# Table of volume per atom and density for crystals of space group P-6m2 that contain tungsten

The values below were calculated, not measured. They cover volume per atom and density for 8 crystals of space group P-6m2 that contain tungsten and were obtained with PBE in the unnamed plane-wave code. The mean atomic mass came from the formula, not from the calculations.

```
crystal  mean atomic mass (u)  volume per atom (Å³)  density (g/cm³)
TiW3                   149.85                 16.56             15.0
Co2W3                  133.88                 14.14             15.7
Zr2W                   122.10                 20.29             10.0
Mg2AuW                 107.36                 17.64             10.1
Nb2WSe5                 95.56                 21.85              7.3
TiW2N3                  76.26                 10.13             12.5
Ti5W                    70.53                 17.04              6.9
Li2W                    65.91                 16.41              6.7
```

The highest density was found for Co2W3, at 15.7 g/cm³. The lowest density was that of Li2W, at 6.7 g/cm³. On the whole, a higher mean atomic mass went with a higher density in this table. Zr2W and TiW2N3 did not fit the tendency. Zr2W had the higher mean atomic mass, 122.10 u against 76.26 u, and still the lower density, 10.0 g/cm³ against 12.5 g/cm³. Volume per atom explains why Zr2W was less dense than TiW2N3 even with heavier atoms. Each atom of Zr2W occupied 20.29 Å³, each atom of TiW2N3 only 10.13 Å³, and density is the mean atomic mass divided by the volume per atom.

As is usual for PBE, the volumes were expected to be slightly larger than measured and the densities slightly lower.